## Calculation of defect formation energy, outward shift of the neighbours and gap between filled and empty levels for point defects in crystals that contain oxygen

This table contains 11 point defects in crystals that contain oxygen. Their defect formation energy, outward shift of the neighbours and gap between filled and empty levels were computed in the unnamed code with PBEsol.

| crystal | crystal structure | defect | defect formation energy (eV) | mean outward shift of neighbours (Å) | gap between filled and empty levels (eV) |
|---|---|---|---|---|---|
| Sc2Si2O7 | C2/m | Sc vacancy, cell of 32 atoms | 14.432 | 0.40 | 0.047 |
| LaGaO3 | Imma | La vacancy, cell of 29 atoms | 12.775 | 0.24 | 0.000 |
| HfSn3O8 | C222 | Sn vacancy (site 2 of 2), cell of 35 atoms | 12.326 | 0.17 | 0.000 |
| SrSc2ZrO6 | Pmc2_1 | Sc vacancy, cell of 39 atoms | 12.955 | 0.14 | 0.049 |
| CoAgO2 | P6_3/mmc | Co vacancy, cell of 31 atoms | 3.760 | 0.13 | 0.000 |
| GaInCu2O4 | Pmma | In vacancy, cell of 31 atoms | 5.617 | 0.10 | 0.000 |
| Ba2ZrTiO6 | Pmm2 | Zr-on-Ti antisite, cell of 40 atoms | -0.752 | 0.10 | 2.474 |
| ZrO2 | P4_2/nmc | Zr vacancy, cell of 47 atoms | 16.615 | 0.09 | 0.115 |
| La2O3 | P-3m1 | O vacancy (6-fold site), cell of 29 atoms | 6.328 | 0.07 | 0.373 |
| MgMnTeO6 | P312 | O vacancy, cell of 26 atoms | 2.819 | 0.06 | 0.866 |
| MgZnSn2O6 | R3 | O vacancy (site 1 of 2), cell of 39 atoms | 3.857 | 0.03 | 1.569 |

A tendency is seen for the outward shift of the neighbours to fall as the gap between filled and empty levels rises: a larger gap between filled and empty levels mostly goes with a smaller outward shift of the neighbours. An exception is found in the Sc vacancy in Sc2Si2O7 and the Co vacancy in CoAgO2: the gap between filled and empty levels of the Sc vacancy in Sc2Si2O7 is larger (0.047 eV against 0.000 eV), yet its outward shift of the neighbours is larger (0.40 Å against 0.13 Å).

Only neutral defects are treated, and the energies are stated for exchange of atoms with the pure elements.